The ionisation energy, electron affinity, band gap and surface energy given here for 8 films with (11-20) faces came from r2SCAN calculations run in VASP.

```
crystal            crystal structure    film  ionisation energy (eV)  electron affinity (eV)  band gap (eV)  surface energy (J/m²)
Al2GaIn2P5(11-20)                R3m   8.0 Å                     5.7                     4.0           1.72                    0.8
Cs4CdAsP(11-20)                  R3m   6.2 Å                     1.6                     0.9           0.69                    0.2
CaCuSb(11-20)               P6_3/mmc   8.8 Å                     4.0                     3.0           1.01                    0.9
Al2O3(11-20)                     R3m   9.1 Å                     7.0                     2.9           4.10                    1.7
CsLiS(11-20)                P6_3/mmc   6.4 Å                     3.8                     1.4           2.35                    0.4
BaCd2P2(11-20)                 P-3m1   8.9 Å                     4.0                     2.9           1.11                    0.7
KClO3(11-20)                     R3m  14.3 Å                     6.7                     0.9           5.78                    0.2
CdSnPbTe3(11-20)                P3m1   4.4 Å                     5.1                     3.9           1.21                    0.1
```

Where the ionisation energy was higher, the band gap was mostly larger too. Not every pair followed it. CdSnPbTe3(11-20) had a higher ionisation energy than CsLiS(11-20) (5.1 eV against 3.8 eV), but a band gap of 1.21 eV, which was smaller than the 2.35 eV of CsLiS(11-20). At the two ends of the range of band gap stood KClO3(11-20) with 5.78 eV and Cs4CdAsP(11-20) with 0.69 eV.